Computed change in volume per atom, distance to the site's neighbours and substitution energy for germanium-doped crystals

For 15 germanium-doped crystals, change in volume per atom, distance to the site's neighbours and substitution energy were calculated with r2SCAN, using the unnamed code. The results are tabulated below.

```
crystal,crystal structure,defect,change in volume (%),mean distance to neighbours (Å),substitution energy (eV)
Ir,fcc,"Ge-doped, cell of 27 atoms",0.057,2.71,0.7
MoN,P6_3/mmc,"Ge-doped, cell of 32 atoms",1.321,2.34,3.3
Cu3AsS4,I-42m,"Ge-doped, cell of 32 atoms",-0.232,2.25,-1.2
GaInSb2,R3m,"Ge-doped, cell of 32 atoms",-0.476,2.72,1.2
WSi2,I4/mmm,"Ge-doped, cell of 27 atoms",1.979,2.69,5.8
InP,rock salt,"Ge-doped, cell of 32 atoms",0.953,2.84,0.9
Pd,fcc,"Ge-doped, cell of 27 atoms",-0.206,2.73,-1.7
Nb2C,CdI2 type,"Ge-doped, cell of 27 atoms",3.660,2.40,4.0
Al2Ru,I4/mmm,"Ge-doped, cell of 48 atoms",0.084,2.80,1.1
KInP2S7,C2,"Ge-doped, cell of 33 atoms",0.992,2.22,1.1
ZnSiP2,I-42d,"Ge-doped, cell of 32 atoms",0.631,2.32,0.5
B,R-3m,"Ge-doped, cell of 48 atoms",3.276,2.01,4.6
AlB2,P6/mmm,"Ge-doped, cell of 24 atoms",2.979,2.46,2.7
V2GaC,P6_3/mmc,"Ge-doped, cell of 32 atoms",-0.089,2.79,0.1
AlN,wurtzite,"Ge-doped, cell of 48 atoms",3.806,2.27,8.9
```

As a rule, the change in volume per atom is larger in crystals whose substitution energy is higher. Compare Ge-doped GaInSb2 and Ge-doped ZnSiP2: substitution energy is 1.2 eV and 0.5 eV, change in volume per atom is -0.476 % and 0.631 %. So Ge-doped GaInSb2 has the higher substitution energy but the smaller change in volume per atom. Averaged over the 3 crystals that contain aluminium, substitution energy is 4.2 eV. Over the remaining crystals it is 1.6 eV. Substitution energy ranges from -1.7 eV for Ge-doped Pd to 8.9 eV for Ge-doped AlN. The defects are treated as neutral, with energies for atom exchange against the pure elements.